Calculated transverse speed of sound, density and shear modulus of crystals of space group Cmmm

Calculated values of transverse speed of sound, density and shear modulus are reported here for 16 crystals of space group Cmmm. They were obtained with MACE 0.3.16 at the MACE-MPA-0 level.

| crystal | transverse speed of sound (km/s) | density (g/cm³) | shear modulus (GPa) |
|---|---|---|---|
| V2ZnAl5 | 4.00 | 4.40 | 70.47 |
| Si3GeO8 | 6.27 | 4.64 | 182.62 |
| SrCaFe4As4 | 2.47 | 6.21 | 38.00 |
| La3TiAl2O9 | 4.09 | 6.37 | 106.36 |
| ScTaO4 | 3.69 | 6.59 | 89.83 |
| HfSiGeSnO8 | 4.11 | 6.83 | 115.22 |
| LuNbO4 | 3.33 | 7.01 | 77.82 |
| TiMo | 2.68 | 7.47 | 53.52 |
| NaTa2O5 | 2.88 | 7.67 | 63.65 |
| BaSrHf2O6 | 3.48 | 7.77 | 94.03 |
| HfTiCo4Ge4 | 2.65 | 8.70 | 61.24 |
| ZrHfCo4Ge4 | 2.73 | 9.04 | 67.54 |
| TaTeO | 1.99 | 9.57 | 37.73 |
| Co3Ru | 3.48 | 9.77 | 118.32 |
| SrPd4Pt | 2.12 | 10.19 | 46.03 |
| YCoIr4 | 2.26 | 15.15 | 77.56 |

The values of density span the interval between 4.40 g/cm³, for V2ZnAl5, and 15.15 g/cm³, for YCoIr4. On the whole, the transverse speed of sound tends to be lower where the density is higher. BaSrHf2O6 and SrCaFe4As4 provide a counterexample. The density of BaSrHf2O6 is higher (7.77 g/cm³ against 6.21 g/cm³), but the transverse speed of sound of BaSrHf2O6 is higher (3.48 km/s against 2.47 km/s).